# Effective electron mass and density for a set of crystals of space group P2_1/m: calculated values

Listed below are 10 crystals of space group P2_1/m together with their effective electron mass and density. Each value is the result of a PBEsol calculation performed in VASP.

\begin{tabular}{lrr}
\hline
crystal & electron mass (mₑ) & density (g/cm³) \\
\hline
ScTlSeS & 0.87 & 6.329 \\
NaLi2F3 & 0.74 & 2.720 \\
LuTa3O9 & 0.99 & 9.089 \\
GeSnO4 & 0.23 & 5.803 \\
K4SiSnO6 & 0.44 & 3.505 \\
Na2SiSnCO7 & 0.59 & 3.287 \\
Sc3InN4 & 0.45 & 5.499 \\
CsPH2O4 & 0.47 & 3.317 \\
MgZnCdO3 & 0.20 & 6.446 \\
CsAsH2O4 & 0.53 & 3.635 \\
\hline
\end{tabular}

The density ranges from 2.720 g/cm³ for NaLi2F3 to 9.089 g/cm³ for LuTa3O9. Sorting the crystals by density does not bring out any consistent trend in the effective electron mass.